Maximum atomic spin moment and formation energy for a set of crystals that contain germanium

This table gives the maximum atomic spin moment and formation energy of 14 crystals that contain germanium. The figures were calculated, using PBE within VASP. Unlike the other columns, the mean atomic mass is fixed by the formula and was not computed.

| crystal | mean atomic mass (u) | max. spin moment of an atom (μB) | formation energy (eV/atom) |
|---|---|---|---|
| Cs4NiAu6Ge2 (R-3m) | 147.49 | 0.0 | -0.268 |
| Gd3AlGe (Pm-3m) | 114.27 | 6.8 | -0.117 |
| TaNiGe (Pnma) | 104.09 | 0.0 | -0.424 |
| Lu4CoNi2Ge12 (Pmm2) | 91.99 | 0.0 | -0.477 |
| Zr2HfMn2Ge6 (Pmmn) | 82.42 | 2.0 | -0.428 |
| Ba3Fe4Ge16 (I4/mmm) | 78.15 | 0.4 | -0.179 |
| Y2Ni3Ge4 (Cmce) | 71.60 | 0.0 | -0.634 |
| VFe5Ge2Sn2 (Cm) | 71.28 | 2.3 | -0.050 |
| Sr2Cr3Ge2 (Pmma) | 68.07 | 2.9 | -0.051 |
| Cr6Co16Ge7 (Fm-3m) | 60.80 | 2.7 | 0.042 |
| Mn3Cr3Ge2 (P-6m2) | 58.26 | 1.7 | -0.021 |
| Ti3Co3SiGe2 (P-6) | 54.86 | 0.2 | -0.655 |
| Co6Si2Ge (P-62m) | 53.60 | 1.2 | -0.226 |
| Ti2GeO4 (spinel) | 33.19 | 0.7 | -2.231 |

Averaged over the 4 crystals that contain nickel, the maximum atomic spin moment is 0.0 μB. For the remaining crystals it is 2.1 μB. As a general trend, a crystal with a higher formation energy tends to have a larger maximum atomic spin moment too. The trend does not hold for Cs4NiAu6Ge2 and Ti2GeO4. Although the formation energy of Cs4NiAu6Ge2 is higher (-0.268 eV/atom against -2.231 eV/atom), its maximum atomic spin moment of 0.0 μB is smaller than the 0.7 μB of Ti2GeO4.